# Young's modulus, elastic constant C12 and elastic constant C44 of crystals of two elements

The table lists the Young's modulus, elastic constant C12 and elastic constant C44 of 13 crystals of two elements. All values were calculated with PBEsol in VASP.

```
crystal	structure	Young's modulus (GPa)	C12 (GPa)	C44 (GPa)
InBr	CsCl type	23.9	21.7	9.0
NbTe2	CdI2 type	72.2	26.4	25.5
YTe	WC type	96.6	44.7	62.1
Au2Se	Pn-3m	5.6	65.0	2.0
HfZn3	Cu3Au type	128.9	100.6	82.0
Nb3Pt	Pm-3n	236.7	131.8	65.8
Ni3Sb	Cu3Au type	188.3	150.2	76.8
TaCu	P4/mmm	168.9	169.9	112.7
ZrO2	rutile	247.2	183.1	94.1
ScIr2	cubic Laves	289.3	188.5	137.7
Ta2Co	I4/mcm	226.4	194.9	79.8
NbW2	cubic Laves	213.4	222.6	94.3
MoC	WC type	630.3	224.6	274.5
```

Crystals with a higher elastic constant C12 mostly have a higher elastic constant C44 as well. There are exceptions. Compare Ta2Co and TaCu. Ta2Co has the higher elastic constant C12, 194.9 GPa against 169.9 GPa. But its elastic constant C44 is lower, 79.8 GPa against 112.7 GPa.